**Results for crystals that contain nickel: formation energy, degree of spin polarisation near the Fermi level and net spin moment per atom**

Below are 11 crystals that contain nickel with their formation energy, degree of spin polarisation near the Fermi level and net spin moment per atom. The values come from calculations with PBE, run in the unnamed plane-wave code.

| crystal | formation energy (eV/atom) | degree of spin polarisation (%) | net moment per atom (μB) |
|---|---|---|---|
| Fe4Co3Ni (I4/mmm) | -0.0223 | 69.93 | 2.135 |
| FeNi (C2/m) | -0.0060 | 64.40 | 1.624 |
| Mn2Ni5 (Immm) | -0.0191 | 45.89 | 1.435 |
| Co4Ni2Rh (R3m) | 0.0503 | 62.80 | 1.255 |
| Fe2Ni5Cu (Pmmm) | -0.0412 | 53.62 | 1.123 |
| Co3Ni2W2 (I4mm) | 0.0850 | 53.46 | 0.726 |
| TaCo2Ni (Pmm2) | -0.0946 | 40.67 | 0.556 |
| FeNiH4 (Cmmm) | 0.1565 | 72.05 | 0.401 |
| Cr6FeNi (Pm-3) | 0.0650 | 12.58 | 0.261 |
| Ni3Sb (R-3m) | 0.3827 | 56.61 | 0.204 |
| NiCu2Ru (Cm) | 0.1890 | 23.83 | 0.144 |

The net spin moment per atom and the formation energy tend to run opposite. A larger net spin moment per atom usually comes with a lower formation energy. This does not hold for FeNi and TaCo2Ni. FeNi has the larger net spin moment per atom of the two, 1.624 μB against 0.556 μB. Its formation energy of -0.0060 eV/atom is higher than the -0.0946 eV/atom of TaCo2Ni. Of these crystals, Ni3Sb has the highest formation energy, at 0.3827 eV/atom. TaCo2Ni has the lowest formation energy, at -0.0946 eV/atom.